Crystals that contain oxygen: densities of states near the Fermi level

Using PBEsol in Quantum ESPRESSO, the densities of states near the Fermi level were calculated for 14 crystals that contain oxygen, and these values make up the table below. The geometries were not relaxed as part of these calculations, but had been relaxed beforehand with PBE. Unlike the other columns, the mean atomic mass was not calculated but taken from the formula of each crystal.

\begin{tabular}{lrrr}
\hline
crystal & structure & DOS within 0.2 eV of the Fermi level (states/eV per atom) & mean atomic mass (u) \\
\hline
VO2 & rutile & 0.521 & 27.6 \\
SrSc2NbO6 & R32 & 0.473 & 36.6 \\
CuO & P4\_2/mmc & 0.562 & 39.8 \\
Sr2TiNbO6 & I4/m & 0.221 & 41.2 \\
NbO2 & P4\_2/mnm & 0.518 & 41.6 \\
NbO2 & rutile & 0.518 & 41.6 \\
NbRuO4 & Cmmm & 0.600 & 43.0 \\
PdO2 & I4\_1/amd & 0.563 & 46.1 \\
TiWO4 & Cmmm & 0.621 & 49.3 \\
WMoO5 & I4mm & 0.404 & 51.4 \\
HfNbO4 & R-3m & 0.991 & 55.9 \\
TaNbO4 & Cmmm & 0.503 & 56.3 \\
TaO2 & rutile & 0.403 & 71.0 \\
IrO2 & rutile & 0.504 & 74.7 \\
\hline
\end{tabular}

Of all the crystals in the table, HfNbO4 has the highest density of states near the Fermi level at 0.991 states/eV per atom, while Sr2TiNbO6 has the lowest density of states near the Fermi level at 0.221 states/eV per atom. Knowing the density of states near the Fermi level of a crystal in this table does not give a clear indication of its mean atomic mass. For the series VO2 0.521 states/eV per atom, NbO2 (rutile) 0.518 states/eV per atom, TaO2 0.403 states/eV per atom, in which a single element moves down its group of the periodic table, each step brings a decrease in density of states near the Fermi level. Although the density of states near the Fermi level of WMoO5 (0.404 states/eV per atom) is almost equal to that of TaO2 (0.403 states/eV per atom), the two crystals differ clearly in mean atomic mass, with 51.4 u and 71.0 u.